### Comparing crystals of space group P-3m1 by shear modulus, mean nearest-neighbour distance and elastic constant C33

Below are 17 crystals of space group P-3m1 with their shear modulus, mean nearest-neighbour distance and elastic constant C33, as calculated in the unnamed plane-wave code with PBEsol.

| crystal | shear modulus (GPa) | mean nearest-neighbour distance (Å) | C33 (GPa) |
|---|---|---|---|
| V3MoC2 | 140.33 | 2.02 | 475 |
| AlWN2 | 213.96 | 2.06 | 777 |
| VWN2 | 245.79 | 2.09 | 867 |
| BaSr2Ti3O9 | 116.41 | 2.12 | 340 |
| Ba2CaTi3O9 | 110.56 | 2.12 | 335 |
| TaVC2 | 181.56 | 2.16 | 652 |
| Cs2PdC2 | 13.09 | 2.21 | 227 |
| Gd2O3 | 49.49 | 2.30 | 170 |
| SrCd2F6 | 29.61 | 2.33 | 133 |
| Zr2BC | 113.24 | 2.37 | 287 |
| SrCaO2 | 51.98 | 2.46 | 272 |
| Zn2SnS3 | 34.24 | 2.58 | 131 |
| Ge2SnS3 | 44.82 | 2.71 | 109 |
| PdPtSn2 | 39.78 | 2.73 | 240 |
| MgPb2SeS2 | 30.78 | 2.83 | 99 |
| Ba2MgS3 | 22.59 | 2.93 | 89 |
| Y3Mg2Al | 30.78 | 3.17 | 121 |

Of all crystals in the table, VWN2 has the highest elastic constant C33 (867 GPa) and Ba2MgS3 the lowest elastic constant C33 (89 GPa). On the whole, the elastic constant C33 and the shear modulus go up together: a higher elastic constant C33 tends to come with a higher shear modulus. The trend breaks for Cs2PdC2 and Ge2SnS3. Cs2PdC2 has an elastic constant C33 of 227 GPa and Ge2SnS3 one of 109 GPa, yet the shear modulus is 13.09 GPa for Cs2PdC2 and 44.82 GPa for Ge2SnS3, so lower for Cs2PdC2. Crystals that contain vanadium (3 of them) have a mean elastic constant C33 of 665 GPa, compared with 238 GPa for the others.